For 18 crystals of space group P3m1, the Young's modulus, mean nearest-neighbour distance and elastic constant C33 were calculated with Stillinger-Weber, using LAMMPS 22 Jul 2025. The results are collected in the following table.

```
crystal       Young's modulus (GPa)  mean nearest-neighbour distance (Å)  C33 (GPa)
Cd2TeS                           67                                2.599       94.6
Zn4Cd4SeS7                       99                                2.415      134.8
Zn5CdSe3S3                       90                                2.407      135.2
Zn5HgTe5Se                       54                                2.608       89.8
Zn2Hg4Te3S3                      49                                2.561       96.7
CdHg7Te2S6                       55                                2.562       96.0
Zn5CdS6                          74                                2.348      124.8
ZnCd2Hg3Te6                      45                                2.754       69.5
ZnCd7Te8                         52                                2.769       73.8
Zn5CdTe5Se                       57                                2.610       90.7
Cd4HgTe5                         49                                2.803       72.1
Hg3SeS2                          60                                2.550       97.9
Zn4Hg4SeS7                       77                                2.421      127.7
Zn2Hg2Te2SeS                     58                                2.513       96.9
Zn5HgTeSe5                       76                                2.483       98.2
Zn5HgTe6                         50                                2.650       77.0
Cd5HgTeSe5                       66                                2.633       92.4
Hg8SeS7                          63                                2.541      103.9
```

Among the crystals of the table, Zn4Cd4SeS7 had the highest Young's modulus, at 99 GPa, and ZnCd2Hg3Te6 the lowest, at 45 GPa. Where the elastic constant C33 was higher, the Young's modulus was mostly higher too. An exception was found in Zn2Hg4Te3S3 and Zn5CdTe5Se. Although the elastic constant C33 was higher for Zn2Hg4Te3S3 (96.7 GPa) than for Zn5CdTe5Se (90.7 GPa), the Young's modulus of Zn2Hg4Te3S3 was lower: 49 GPa against 57 GPa. The tendency was likewise broken by Hg3SeS2 when set beside Cd2TeS. Its elastic constant C33 was higher, 97.9 GPa as opposed to 94.6 GPa for Cd2TeS, while its Young's modulus was lower, 60 GPa as opposed to 67 GPa. The crystals Zn2Hg4Te3S3 and Zn5HgTeSe5 had nearly the same elastic constant C33, 96.7 GPa and 98.2 GPa, but clearly different values of the Young's modulus: 49 GPa and 76 GPa.